### Calculated volume per atom and elastic constant C12 of crystals of space group I-4m2

For 10 crystals of space group I-4m2, the volume per atom and elastic constant C12 were calculated with PET-OMat-S using UPET, and the results are gathered in the following table.

```json
[
  {"crystal": "In5Sb3As2", "volume per atom (Å³)": 33.694, "C12 (GPa)": 19},
  {"crystal": "Al6GaSb7", "volume per atom (Å³)": 30.198, "C12 (GPa)": 19},
  {"crystal": "Zn2HgTe2Se", "volume per atom (Å³)": 29.724, "C12 (GPa)": 19},
  {"crystal": "CsRb2Ga9", "volume per atom (Å³)": 26.400, "C12 (GPa)": 7},
  {"crystal": "Mg5Se3S2", "volume per atom (Å³)": 25.356, "C12 (GPa)": 29},
  {"crystal": "CsFeMoP2", "volume per atom (Å³)": 23.053, "C12 (GPa)": 41},
  {"crystal": "Ta2Ge2SnC", "volume per atom (Å³)": 21.889, "C12 (GPa)": 106},
  {"crystal": "BaNiCuAs2", "volume per atom (Å³)": 20.733, "C12 (GPa)": 22},
  {"crystal": "NbNiRuSi2", "volume per atom (Å³)": 14.050, "C12 (GPa)": 162},
  {"crystal": "CoPdB2", "volume per atom (Å³)": 9.223, "C12 (GPa)": 177}
]
```

As a rough tendency, rather than a strict rule, the elastic constant C12 is lower for those crystals whose volume per atom is larger. In5Sb3As2 runs against this tendency: its volume per atom of 33.694 Å³ is larger than that of CsRb2Ga9 (26.400 Å³), yet its elastic constant C12, 19 GPa, is higher than the 7 GPa found for CsRb2Ga9. Of all the crystals listed, CoPdB2 shows the highest elastic constant C12 (177 GPa), while the lowest elastic constant C12 belongs to CsRb2Ga9 (7 GPa).